# Computed values of band gaps for crystals of space group Imma

I used FLEUR with PW91 to calculate the band gaps of 10 crystals of space group Imma. The table collects the results. For the structures I relied on a prior relaxation with PBE. The mean atomic mass in the table is not a calculated result. It follows from the formula. I expect the band gaps from PW91 to be smaller than measured ones, as is usual for this method.

\begin{tabular}{lrr}
\hline
crystal & band gap (eV) & mean atomic mass (u) \\
\hline
SrTiO3 & 1.89 & 37 \\
AlInO3 & 1.70 & 38 \\
BaCaCl2F2 & 5.55 & 48 \\
SrSnO3 & 1.64 & 51 \\
BaSrCl2F2 & 5.68 & 56 \\
SrHfO3 & 4.03 & 63 \\
ZrHfSi2S2 & 0.00 & 65 \\
ZrNbMn & 0.00 & 80 \\
ScHfAlGa & 0.00 & 80 \\
ZrVW & 0.00 & 109 \\
\hline
\end{tabular}

Averaged over the 3 crystals that contain zirconium, the band gap is 0.00 eV. For the rest it is 2.93 eV. Crystals with a larger band gap mostly have a lower mean atomic mass. The tendency does not hold for BaSrCl2F2 and SrTiO3. The band gap of BaSrCl2F2 is larger (5.68 eV against 1.89 eV), but its mean atomic mass (56 u) is higher than that of SrTiO3 (37 u).